### Calculated formation energy, electronic permittivity, static permittivity and volume per atom of crystals that contain zinc

Listed in this table are 10 crystals that contain zinc, together with their formation energy, electronic permittivity, static permittivity and volume per atom. All values were calculated with r2SCAN+D4 using the unnamed plane-wave code.

\begin{tabular}{lrrrrr}
\hline
crystal & structure & formation energy (eV/atom) & electronic relative permittivity & static relative permittivity & volume per atom (Å³) \\
\hline
ZnCdTe2 & Pmc2\_1 & -0.53 & 7.5 & 10 & 31.38 \\
Zn2AlCuTe4 & I-42m & -0.48 & 8.2 & 10 & 27.62 \\
Zn2GaAgS4 & I-42m & -0.86 & 5.9 & 9 & 20.25 \\
Zn2AlAgS4 & I-42m & -0.99 & 5.4 & 8 & 20.14 \\
ZnS & wurtzite & -1.04 & 5.4 & 8 & 19.37 \\
ZnS & zinc blende & -1.04 & 5.4 & 8 & 19.36 \\
Zn2AlAgS3O & Cm & -1.17 & 5.3 & 9 & 17.81 \\
Zn2AlAgSO3 & Cm & -1.60 & 4.8 & 10 & 13.67 \\
SrZn2O3 & Immm & -2.10 & 4.1 & 21 & 12.20 \\
Zn2GaPN4 & I-4 & -0.66 & 5.1 & 10 & 10.48 \\
\hline
\end{tabular}

The largest volume per atom in the table belongs to ZnCdTe2 (31.38 Å³). The smallest is that of Zn2GaPN4 (10.48 Å³). Taken as a whole, the table shows a larger volume per atom for crystals whose electronic permittivity is higher. The tendency does not hold for Zn2AlCuTe4 and ZnCdTe2. With an electronic permittivity of 8.2, Zn2AlCuTe4 lies above ZnCdTe2 at 7.5, yet the volume per atom of Zn2AlCuTe4 is smaller, with 27.62 Å³ against 31.38 Å³. Of the crystals listed, 3 contain oxygen. Their mean volume per atom is 14.56 Å³, compared with 21.23 Å³ for the others.